The table below covers 6 crystals of four elements. The longitudinal speed of sound and volume per atom in it were calculated with PET-MAD-S 1.6, using UPET.

\begin{tabular}{lrrr}
\hline
crystal & structure & longitudinal speed of sound (km/s) & volume per atom (Å³) \\
\hline
CdPbTeSe & R3m & 3.063 & 28.7 \\
Ca6AsPN2 & Pmn2\_1 & 6.366 & 21.1 \\
AlGa2SbP2 & Cm & 5.350 & 22.9 \\
Cs2SnBr3Cl3 & R-3m & 2.225 & 34.4 \\
Ga3In3AsP5 & P3m1 & 5.044 & 23.4 \\
Ti3TaAl2N2 & P3m1 & 6.908 & 13.3 \\
\hline
\end{tabular}

So the order by volume per atom and the order by longitudinal speed of sound are exact opposites.